## Calculated maximum gap near the Fermi level and defect formation energy, lithium interstitials in crystals that contain nitrogen

8 lithium interstitials in crystals that contain nitrogen, each with its maximum gap near the Fermi level and defect formation energy. The numbers come from my PBEsol calculations in VASP.

| crystal | crystal structure | defect | max. gap near the Fermi level (eV) | defect formation energy (eV) |
|---|---|---|---|---|
| Si2GeN4 | Cc | Li interstitial, cell of 29 atoms | 3.099 | 3.474 |
| Si2Ge3SnN8 | Imm2 | Li interstitial, cell of 29 atoms | 1.923 | 2.748 |
| GaN | zinc blende | Li interstitial, cell of 33 atoms | 1.718 | 1.819 |
| Al2Ga5InN8 | I-4m2 | Li interstitial, cell of 33 atoms | 1.685 | 1.708 |
| Ge3N4 | P6_3/m | Li interstitial, cell of 29 atoms | 2.076 | 0.625 |
| Zr3N4 | I-43d | Li interstitial, cell of 29 atoms | 1.240 | 0.595 |
| Ga3In2N5 | R3m | Li interstitial, cell of 31 atoms | 0.324 | 0.364 |
| Ti3N2O3 | Cmcm | Li interstitial, cell of 49 atoms | 1.612 | -1.560 |

The maximum gap near the Fermi level is largest for the Li interstitial in Si2GeN4, with 3.099 eV, and smallest for the Li interstitial in Ga3In2N5, with 0.324 eV. A higher defect formation energy tends to go with a larger maximum gap near the Fermi level, though not in every case.

Compare the Li interstitial in GaN and the Li interstitial in Ge3N4. The defect formation energy of the Li interstitial in GaN is higher (1.819 eV against 0.625 eV), but its maximum gap near the Fermi level, 1.718 eV, is smaller than that of the Li interstitial in Ge3N4, 2.076 eV. Averaged over the 3 crystals that contain germanium, the maximum gap near the Fermi level is 2.366 eV. For the others it is 1.316 eV.

All defects here are neutral. Their energies refer to exchange of atoms with the pure elements.